# Maximum shift of a host atom, maximum gap near the Fermi level and defect formation energy computed for a set of point defects in crystals that contain hydrogen

We ran PBE calculations in Quantum ESPRESSO 7.5 on 6 point defects in crystals that contain hydrogen and collected their maximum shift of a host atom, maximum gap near the Fermi level and defect formation energy in the table below.

```
crystal	crystal structure	defect	max. shift of a host atom (Å)	max. gap near the Fermi level (eV)	defect formation energy (eV)
ScHO2	Pnma	Sc vacancy, cell of 31 atoms	0.745	3.185	13.4
InHF2	P4/mmm	F vacancy, cell of 31 atoms	0.350	0.951	3.6
CsH	CsCl type	Cs interstitial, cell of 33 atoms	1.065	2.560	3.5
NaHO	P2_1/m	H interstitial, cell of 25 atoms	0.168	2.263	2.3
ScHF2	P4/mmm	Cu interstitial, cell of 33 atoms	0.563	2.769	2.1
FeH4Cl2O2	C2/m	H vacancy, cell of 35 atoms	0.268	0.441	0.7
```

- If you sort by maximum gap near the Fermi level, you will see the maximum shift of a host atom climb along with it for most of the crystals, though not for every one.
- Take the Sc vacancy in ScHO2 (maximum gap near the Fermi level 3.185 eV, maximum shift of a host atom 0.745 Å) and the Cs interstitial in CsH (maximum gap near the Fermi level 2.560 eV, maximum shift of a host atom 1.065 Å). The first has the larger maximum gap near the Fermi level, but its maximum shift of a host atom is smaller, which goes against the trend.
- The maximum shift of a host atom ranges from 0.168 Å for the H interstitial in NaHO up to 1.065 Å for the Cs interstitial in CsH.

We treat the defects as neutral, and the defect energies are given for exchange of atoms with the pure elements.